For 11 crystals of four elements, band gap and maximum zone-centre phonon frequency without LO shift were calculated with N12 using VASP 6.6.1. The results are given below.

<table>
<tr><th>crystal</th><th>structure</th><th>band gap (eV)</th><th>max. phonon at Γ, no LO shift (cm⁻¹)</th></tr>
<tr><td>CuBC4N4</td><td>P-43m</td><td>3.5</td><td>2362</td></tr>
<tr><td>AlAgSiS4</td><td>I-4</td><td>3.2</td><td>532</td></tr>
<tr><td>LiAlCd2Se4</td><td>I-42m</td><td>1.7</td><td>354</td></tr>
<tr><td>AlCd2AgSe4</td><td>I-42m</td><td>0.9</td><td>343</td></tr>
<tr><td>LiIn3P2Te2</td><td>P-4m2</td><td>0.8</td><td>355</td></tr>
<tr><td>Cu2ZnSnS4</td><td>I-42m</td><td>0.4</td><td>351</td></tr>
<tr><td>AlCd2AuSe4</td><td>I-42m</td><td>0.3</td><td>339</td></tr>
<tr><td>MgCu2GeSe4</td><td>I-42m</td><td>0.3</td><td>285</td></tr>
<tr><td>KIn3P2Te2</td><td>P-4m2</td><td>0.3</td><td>308</td></tr>
<tr><td>MgAu2GeSe4</td><td>I-42m</td><td>0.0</td><td>268</td></tr>
<tr><td>InNiCuPd</td><td>Pmmm</td><td>0.0</td><td>219</td></tr>
</table>

Crystals with a larger band gap tend to have a higher maximum zone-centre phonon frequency without LO shift as well. Compared with LiIn3P2Te2, LiAlCd2Se4 has a larger band gap (1.7 eV against 0.8 eV) but a lower maximum zone-centre phonon frequency without LO shift (354 cm⁻¹ against 355 cm⁻¹), contrary to the tendency. CuBC4N4 has the highest maximum zone-centre phonon frequency without LO shift, at 2362 cm⁻¹. InNiCuPd has the lowest, at 219 cm⁻¹.